**Substitution energy and change in volume per atom in point defects in crystals that contain hafnium**

Calculations with PBE+D3(BJ) in GPAW 26.7.0 provide the substitution energy and change in volume per atom of the 12 point defects in crystals that contain hafnium compiled below.

| crystal | crystal structure | defect | substitution energy (eV) | change in volume (%) |
|---|---|---|---|---|
| HfPtSe4 | P-3m1 | La-doped, cell of 24 atoms | −1.9 | 6.855 |
| HfSiTe | P4/nmm | I-doped, cell of 24 atoms | 0.0 | 2.991 |
| HfSeS | P3m1 | Bi-doped, cell of 45 atoms | 4.1 | 1.369 |
| HfPt2Te5Se | P3m1 | Bi-doped, cell of 36 atoms | 0.1 | 0.416 |
| Hf2TeSe2S | P3m1 | Cl-doped, +1.2% biaxial strain in the (0001) plane, cell of 24 atoms | 0.2 | 0.233 |
| ZrHf2Se3S3 | P3m1 | Sb-doped, cell of 36 atoms | 3.2 | 0.186 |
| HfSe2 | CdI2 type | Cl-doped, −0.75% biaxial strain in the (0001) plane, cell of 27 atoms | −0.7 | 0.140 |
| HfS2 | CdI2 type | Zr-doped, cell of 27 atoms | 0.0 | 0.000 |
| HfTeS | P3m1 | P-doped, cell of 27 atoms | 1.6 | −0.283 |
| ZrHf2Se6 | P-3m1 | Cl-doped, cell of 36 atoms | −0.8 | −0.473 |
| Hf4TeSe6S | Pm | Cl-doped, cell of 24 atoms | −0.5 | −0.824 |
| HfTe2 | CdI2 type | Ti-doped, cell of 27 atoms | 0.5 | −1.349 |

The table reveals no consistent connection between substitution energy and change in volume per atom. Defect energies are for neutral defects, with atoms exchanged against the pure elements.